All values of volume per atom and density in the table refer to 11 crystals that contain zinc and were computed with the unnamed code at the PBE level. It is usual for PBE to give slightly larger volumes than measured, and therefore slightly lower densities.

| crystal | volume per atom (Å³) | density (g/cm³) |
|---|---|---|
| ZnF2 (fluorite) | 10.9 | 5.2 |
| ZnO (Fdd2) | 11.2 | 6.0 |
| ZnO (P4_2/mnm) | 12.9 | 5.2 |
| ZnSnO2 (P4/mmm) | 14.2 | 6.3 |
| ZnBe4Te (I4/mmm) | 16.4 | 3.9 |
| ZnS (NiAs type) | 16.8 | 4.8 |
| Mg5ZnS6 (P-3m1) | 17.7 | 3.0 |
| Zn2GeN2 (P6/mmm) | 17.8 | 4.3 |
| ZnSi3N (Pmmm) | 18.6 | 2.9 |
| KZn2 (R-3m) | 32.4 | 2.9 |
| CsZn2 (P6/mmm) | 35.4 | 4.1 |

For the 3 crystals that contain oxygen, the mean density amounts to 5.8 g/cm³, whereas the other crystals have a mean of 3.9 g/cm³. In general, a higher density goes along with a smaller volume per atom in this set. This trend does not hold for every pair, however. Of ZnSnO2 and ZnF2, ZnSnO2 has the higher density (6.3 g/cm³ against 5.2 g/cm³), yet its volume per atom (14.2 Å³) is larger than that of ZnF2 (10.9 Å³). Despite a larger volume per atom, ZnSnO2 is denser than ZnF2. The reason is the heavier average atom of ZnSnO2, with a mean atomic mass of 54.02 u compared with 34.46 u for ZnF2.